Crystals that contain gallium: volume per atom, formation energy and density of states near the Fermi level

Here is what I got for 19 crystals that contain gallium. The table lists their volume per atom, formation energy and density of states near the Fermi level, all calculated with PBE in VASP.

```
crystal	volume per atom (Å³)	formation energy (eV/atom)	DOS within 0.2 eV of the Fermi level (states/eV per atom)
Sr2Ti2GaIr4 (C2/m)	21.59	-0.5601	0.60
Al3GaFeNi3 (P4mm)	12.10	-0.5176	0.58
Ga3Ni5 (Cmmm)	11.98	-0.3742	0.50
GaPb (CsCl type)	26.01	0.0691	0.48
GaPb (R-3m)	26.61	0.0959	0.45
GaHg (P2_13)	23.25	0.0946	0.45
Ga2Pb (cubic Laves)	23.53	0.0332	0.44
GaMo6P (Pm-3)	14.86	-0.1829	0.44
AlGaNi2 (Heusler)	12.24	-0.5127	0.44
AlGa (R-3m)	17.46	0.0336	0.42
MgGaAgPt (F-43m)	16.60	-0.3416	0.33
LiTi2GaO6 (P4/mmm)	11.38	-2.0840	0.33
AlGaSbN (Pmm2)	18.95	-0.1342	0.31
GaBBi4Sb2 (P3m1)	34.92	0.3839	0.31
LiGaAg2 (Heusler)	16.21	-0.2299	0.28
Ga2AsN (R3m)	17.43	-0.0548	0.13
AlGa4Sb4N (Cm)	25.48	-0.0316	0.10
AlGa3Bi4 (P-43m)	33.50	0.0232	0.08
Ga2SbP (P3m1)	25.29	-0.1968	0.06
```

Crystals with a higher formation energy mostly have a larger volume per atom as well, though not in every case. I'd point to GaMo6P and Sr2Ti2GaIr4 as one exception. The formation energy is -0.1829 eV/atom for GaMo6P and -0.5601 eV/atom for Sr2Ti2GaIr4, while the volume per atom is 14.86 Å³ for GaMo6P and 21.59 Å³ for Sr2Ti2GaIr4, so the volume per atom of GaMo6P is smaller despite its higher formation energy. GaBBi4Sb2 has the highest formation energy in the table at 0.3839 eV/atom, and LiTi2GaO6 has the lowest formation energy at -2.0840 eV/atom.

Keep in mind that these calculations say nothing about whether every crystal here can be made. Some are only hypothetical.